## Band gaps of crystals of four elements

For 10 crystals of four elements, the band gaps are given in the following table. The values were obtained from calculations with PBEsol0 in the unnamed code. A different method, PBEsol, had been used to relax the crystal structures before these calculations were made. The column of mean atomic mass was not produced by the calculations. It is simply worked out from the formula.

| crystal | band gap (eV) | mean atomic mass (u) |
|---|---|---|
| ScAl2BiO6 (I-42m) | 4.439 | 40 |
| Na2LiCuSe2 (P-6m2) | 2.154 | 46 |
| Zr2Hf2SnO10 (R-3m) | 4.997 | 55 |
| Sr2ZrPbO6 (Amm2) | 2.647 | 57 |
| BeHg4Te4Se (R3m) | 0.635 | 140 |
| Sc3Ga2InN6 (P3m1) | 3.030 | 39 |
| LuScAl2O6 (I-42m) | 5.479 | 37 |
| Zn3CdSn2O8 (Pm) | 2.936 | 48 |
| LaScAl2O6 (I-42m) | 5.412 | 33 |
| Sc2Al2SiO8 (C2/m) | 6.391 | 23 |

The smallest band gap in this set, 0.635 eV, belongs to BeHg4Te4Se, and the largest band gap, 6.391 eV, belongs to Sc2Al2SiO8. It can be seen that band gap and mean atomic mass mostly run in opposite directions: the crystals with a larger band gap usually have a lower mean atomic mass. An exception to this tendency is formed by Zr2Hf2SnO10 and Na2LiCuSe2. The band gap of Zr2Hf2SnO10 is larger (4.997 eV against 2.154 eV), yet its mean atomic mass (55 u) is higher than that of Na2LiCuSe2 (46 u). When the mean band gap is taken separately, 5.430 eV is obtained for the 4 crystals that contain aluminium and 2.733 eV for the others.